For 8 point defects in crystals that contain boron, density of states near the Fermi level and maximum atomic spin moment were computed at the r2SCAN level using the unnamed code and are summarized in the table. Structural relaxation was performed with PBEsol before the property calculations.

| crystal | crystal structure | defect | DOS within 0.4 eV of the Fermi level (states/eV per atom) | max. spin moment of an atom (μB) |
|---|---|---|---|---|
| FeNi3B4 | Pm | Fe vacancy, cell of 31 atoms | 0.322 | 1.629 |
| CoB | Pnma | Mn-doped, cell of 32 atoms | 0.357 | 1.734 |
| FeNiB2 | I-4m2 | 10% Cu | 0.422 | 1.550 |
| Fe2B | I4/mcm | B-on-Fe antisite, cell of 24 atoms | 0.476 | 2.379 |
| FeNiB | Ima2 | B-on-Ni antisite, cell of 24 atoms | 0.489 | 2.447 |
| MnFe2NiB2 | Fmm2 | Co-doped, cell of 36 atoms | 0.505 | 2.624 |
| Fe2CoNiB2 | Fmm2 | C interstitial, cell of 37 atoms | 0.590 | 2.309 |
| FeCo2NiB2 | Cm | Fe vacancy, cell of 35 atoms | 0.679 | 2.550 |

A larger maximum atomic spin moment is mostly accompanied by a higher density of states near the Fermi level. The B-on-Ni antisite in FeNiB deviates from this trend: its maximum atomic spin moment (2.447 μB) exceeds that of the C interstitial in Fe2CoNiB2 (2.309 μB), yet its density of states near the Fermi level (0.489 states/eV per atom) is lower than that of the C interstitial in Fe2CoNiB2 (0.590 states/eV per atom). The density of states near the Fermi level averages 0.542 states/eV per atom over the 3 entries that contain cobalt and 0.443 states/eV per atom over all other entries. The Fe vacancy in FeCo2NiB2 has the highest density of states near the Fermi level in the table (0.679 states/eV per atom), and the Fe vacancy in FeNi3B4 has the lowest density of states near the Fermi level (0.322 states/eV per atom).